# Crystals of three elements: calculated volume per atom, elastic constant C33 and Young's modulus

The table below lists the volume per atom, elastic constant C33 and Young's modulus of 20 crystals of three elements, all calculated with PET-OMat-S in UPET.

| crystal | structure | volume per atom (Å³) | C33 (GPa) | Young's modulus (GPa) |
|---|---|---|---|---|
| AlFe2Co3 | P4/mmm | 11.583 | 238.2 | 227.68 |
| CdAs2O6 | P-31m | 11.639 | 150.8 | 153.64 |
| Fe2Co7Pt | P3m1 | 11.684 | 274.2 | 143.46 |
| CoNiRu | I4mm | 11.778 | 249.7 | 279.23 |
| V3NiSi4 | R3 | 12.907 | 257.4 | 204.47 |
| ZrHfNi6 | P-6m2 | 12.953 | 308.6 | 194.67 |
| Al3RhIr2 | P4/mmm | 13.627 | 313.4 | 263.50 |
| CaPd4O8 | R-3m | 14.529 | 88.3 | 88.28 |
| CdBi2O6 | P-31m | 14.941 | 94.8 | 91.44 |
| Al10NiW | P312 | 15.299 | 208.8 | 128.09 |
| Al5PtW2 | P4/mmm | 15.372 | 293.5 | 199.93 |
| AlBP2 | R3m | 16.171 | 272.5 | 169.52 |
| TaNbW2 | P4mm | 17.116 | 318.1 | 191.68 |
| YCoGe5 | P4/mmm | 18.041 | 123.2 | 70.30 |
| ZrWS8 | P422 | 19.029 | 144.4 | 122.46 |
| In2AuPd2 | P3m1 | 20.037 | 171.6 | 60.29 |
| Gd2AgGe2 | P4/mbm | 22.549 | 129.5 | 96.17 |
| Si4Ge7Sn3 | R3m | 25.216 | 121.0 | 89.06 |
| Ge2Pb3Se5 | R-3m | 26.973 | 76.1 | 69.37 |
| Cd2TeSe | R3m | 33.066 | 66.5 | 37.39 |

If we order the crystals by Young's modulus, the elastic constant C33 mostly increases along the list, so a higher Young's modulus tends to come with a higher elastic constant C33. A case that runs against it is CoNiRu, whose Young's modulus of 279.23 GPa exceeds the 191.68 GPa of TaNbW2, while its elastic constant C33 of 249.7 GPa is lower than the value for TaNbW2, 318.1 GPa. Once more the tendency fails for CdBi2O6 and In2AuPd2. Of the two, CdBi2O6 shows the higher Young's modulus, 91.44 GPa against 60.29 GPa, but CdBi2O6's elastic constant C33 of 94.8 GPa is lower than the value of 171.6 GPa obtained for In2AuPd2. Averaging the Young's modulus over the 4 crystals that contain germanium gives 81.22 GPa, compared with 159.73 GPa for the rest.